## Crystals that contain lutetium and their density, shear modulus and transverse speed of sound

Below, 6 crystals that contain lutetium are listed together with their density, shear modulus and transverse speed of sound. All values were computed in MACE 0.3.16 with MACE-MPA-0+D3(BJ).

```
crystal          density (g/cm³)  shear modulus (GPa)  transverse speed of sound (km/s)
LuGa3O6 (Cm)                 6.8                 56.8                               2.9
LuY3O6 (R3)                  6.2                 64.6                               3.2
LuAl2InO6 (Cm)               6.0                 67.2                               3.3
Lu2GaInO6 (R3)               8.5                 67.8                               2.8
LuAl3O6 (Cm)                 5.4                 75.7                               3.7
LuYAl2O6 (Imm2)              6.9                 88.6                               3.6
```

A higher density is, for most entries, accompanied by a lower transverse speed of sound. One exception concerns LuYAl2O6 and LuY3O6. The density is higher for LuYAl2O6 (6.9 g/cm³) than for LuY3O6 (6.2 g/cm³), whereas the transverse speed of sound is higher for LuYAl2O6 (3.6 km/s) than for LuY3O6 (3.2 km/s).

The density ranges from 5.4 g/cm³ for LuAl3O6 to 8.5 g/cm³ for Lu2GaInO6. The mean density is 6.1 g/cm³ for the 3 crystals that contain aluminium and 7.2 g/cm³ for all other crystals in the table. LuGa3O6 and LuYAl2O6 have nearly the same density (6.8 g/cm³ and 6.9 g/cm³) but clearly different transverse speeds of sound (2.9 km/s and 3.6 km/s).